We calculate the mean nearest-neighbour distance and density of 12 crystals of space group Pmm2 with SevenNet-0+D3(BJ), using SevenNet, and collect the results in the table below. You do not need a calculation for the mean atomic mass, since the formula already gives it.

```
crystal	mean atomic mass (u)	mean nearest-neighbour distance (Å)	density (g/cm³)
BC2N	12	1.5423	3.464
Ga2SbAs	84	2.5272	5.460
KLaHfTiO6	50	2.1074	6.377
AlB7P8	22	1.8812	2.212
B2SbAs	55	2.1436	5.752
In2SbAs	107	2.7172	5.595
In2BrClO2	63	2.3079	4.978
HfTiPb2O6	74	2.0549	9.012
ZrTiN2Cl2	40	2.2122	3.622
AlGaSbAs	73	2.5165	4.745
Al2SbAs	63	2.5261	4.060
ZrTi2Pb3O9	64	2.0332	7.717
```

- In general, a higher mean atomic mass goes with a larger mean nearest-neighbour distance in this table.
- ZrTi2Pb3O9 and ZrTiN2Cl2 go against the tendency. The mean atomic mass of ZrTi2Pb3O9 is higher (64 u, compared with 40 u), and still its mean nearest-neighbour distance is smaller: 2.0332 Å compared with 2.2122 Å.
- In2SbAs has the largest mean nearest-neighbour distance in the table, 2.7172 Å, and BC2N has the smallest, 1.5423 Å.
- Take the series B2SbAs 2.1436 Å, Al2SbAs 2.5261 Å, Ga2SbAs 2.5272 Å, In2SbAs 2.7172 Å: one element moves down its group, and the mean nearest-neighbour distance goes up at every step.

These calculations do not tell us whether all of these crystals can be made. Some of them exist only on paper.